# Antimony-doped crystals: maximum gap near the Fermi level, change in volume per atom and distance to the site's neighbours

This entry lists 14 antimony-doped crystals together with their maximum gap near the Fermi level, change in volume per atom and distance to the site's neighbours, which I obtained from PBEsol calculations in VASP.

\begin{tabular}{lrrrrr}
\hline
crystal & crystal structure & defect & max. gap near the Fermi level (eV) & change in volume (\%) & mean distance to neighbours (Å) \\
\hline
MgGeN2 & P3m1 & Sb-doped, +2\% biaxial strain in the (0001) plane, cell of 36 atoms & 0.2 & 0.7 & 1.94 \\
Li2GePbSe4 & I-4 & Sb-doped, cell of 32 atoms & 0.4 & -0.6 & 2.79 \\
Si & diamond & Sb-doped, cell of 54 atoms & 0.5 & 0.8 & 2.56 \\
Si2GeSn3N8 & Imm2 & Sb-doped, cell of 28 atoms & 0.5 & 1.0 & 2.09 \\
Al5GaAs6 & Pmm2 & Sb-doped, cell of 24 atoms & 1.0 & 2.1 & 2.60 \\
Zn3CdS4 & P-43m & Sb-doped, cell of 32 atoms & 1.2 & 2.1 & 2.68 \\
Ge3N4 & P6\_3/m & Sb-doped, cell of 28 atoms & 1.4 & 2.8 & 2.05 \\
Si7SnC8 & Cm & Sb-doped, cell of 32 atoms & 1.5 & 2.9 & 2.09 \\
Ba2ZnGe2O7 & P-42\_1m & Sb-doped, cell of 24 atoms & 1.5 & 1.7 & 1.98 \\
Ge2SiN4 & spinel & Sb-doped, cell of 56 atoms & 1.6 & 2.4 & 1.99 \\
Mg2SiO4 & spinel & Sb-doped, cell of 28 atoms & 2.0 & 6.3 & 1.99 \\
SiGeO4 & I4\_1md & Sb-doped, cell of 36 atoms & 2.1 & 4.0 & 2.03 \\
Li4GeO4 & Cmcm & Sb-doped, cell of 36 atoms & 2.1 & 3.0 & 1.99 \\
CsRbMnF6 & F-43m & Sb-doped, cell of 36 atoms & 2.3 & 3.5 & 1.91 \\
\hline
\end{tabular}

- As a rule, a larger maximum gap near the Fermi level goes with a larger change in volume per atom in this table.
- Sb-doped CsRbMnF6 does not fit this: its maximum gap near the Fermi level is larger than that of Sb-doped Mg2SiO4 (2.3 eV against 2.0 eV), yet its change in volume per atom is smaller (3.5 % against 6.3 %).
- Averaged over the 4 crystals that contain oxygen, the maximum gap near the Fermi level is 1.9 eV. For the rest it is 1.1 eV.
- Of all entries, Sb-doped CsRbMnF6 comes out with the largest maximum gap near the Fermi level (2.3 eV), while Sb-doped MgGeN2 has the smallest (0.2 eV).